# Values of maximum gap near the Fermi level and maximum atomic spin moment for point defects in crystals that contain nitrogen

We calculated the maximum gap near the Fermi level and maximum atomic spin moment of 6 point defects in crystals that contain nitrogen with r2SCAN+rVV10, using the unnamed code, and collected the results in this table. For the structures, we relied on a prior relaxation with r2SCAN.

| crystal | crystal structure | defect | max. gap near the Fermi level (eV) | max. spin moment of an atom (μB) |
|---|---|---|---|---|
| AlN | wurtzite | middle pair of Na dopants, cell of 48 atoms | 3.33 | 0.6 |
| Sc3AlGa2N6 | Cm | Ga vacancy (site 2 of 2), cell of 35 atoms | 1.66 | 0.6 |
| Mg2InSbN4 | Pmn2_1 | Na-doped, cell of 64 atoms | 1.04 | 0.6 |
| Ga3InN4 | P6_3mc | Ga interstitial, cell of 49 atoms | 1.32 | 0.1 |
| CuPN2 | I-42d | Fe-doped, cell of 32 atoms | 0.96 | 2.6 |
| InN | wurtzite | 6.25% Mn | 0.33 | 3.4 |

Among these, AlN (middle pair of Na dopants) has the largest maximum gap near the Fermi level (3.33 eV) and InN with 6.25% Mn has the smallest maximum gap near the Fermi level (0.33 eV). On the whole, a larger maximum gap near the Fermi level goes along with a smaller maximum atomic spin moment in this table. Not every pair fits. The maximum gap near the Fermi level of AlN (middle pair of Na dopants) is larger than that of the Ga interstitial in Ga3InN4 (3.33 eV against 1.32 eV), and still the maximum atomic spin moment of AlN (middle pair of Na dopants) is larger (0.6 μB against 0.1 μB). The 3 crystals that contain indium have a mean maximum gap near the Fermi level of 0.90 eV, the others one of 1.98 eV.